## Change in volume per atom and distance to the site's neighbours computed for a set of point defects in crystals that contain germanium

The table lists change in volume per atom and distance to the site's neighbours for 15 point defects in crystals that contain germanium, calculated with SevenNet-0 in SevenNet.

```
crystal	crystal structure	defect	change in volume (%)	mean distance to neighbours (Å)
Pt4Si3Ge	Pm	Sb-doped, cell of 32 atoms	2.260	2.7994
Si2GeSn2	Imm2	12.5% In	3.505	2.7147
PdPt3Si3Ge	Pm	16.7% Al	0.715	2.6476
Si3Ge2	R-3m	In-doped, cell of 30 atoms	1.474	2.5854
Ni2Ge	P6_3/mmc	Al-doped, cell of 36 atoms	-0.308	2.5431
Si2GeSn	R3m	As-doped, cell of 28 atoms	-1.446	2.4771
GeC	zinc blende	As-doped, cell of 32 atoms	4.300	2.3418
Zn2GeSnO6	R3	F-doped, cell of 40 atoms	1.801	2.2637
Si2GeN4	P2_1/m	S-doped, cell of 28 atoms	4.260	2.1685
In2Ge2O7	C2/m	Bi-doped, cell of 33 atoms	2.933	2.1126
Si6Ge7Sn	R3	C-doped, cell of 42 atoms	-2.732	2.0390
SnGeSiC	R3m	B-doped, cell of 28 atoms	1.000	2.0271
GeSn3O8	Immm	Ta-doped, cell of 24 atoms	0.709	2.0171
Si4GeC3	Pmm2	N-doped, cell of 32 atoms	0.599	1.9989
GeO2	P4_12_12	F-doped, cell of 24 atoms	2.759	1.9624
```

The distance to the site's neighbours ranges from 1.9624 Å for F-doped GeO2 to 2.7994 Å for Sb-doped Pt4Si3Ge. Knowing the change in volume per atom of a crystal in this set says little about its distance to the site's neighbours. For PdPt3Si3Ge with 16.7% Al and Ta-doped GeSn3O8, the change in volume per atom is nearly equal (0.715 % against 0.709 %), whereas the distance to the site's neighbours differs markedly (2.6476 Å against 2.0171 Å).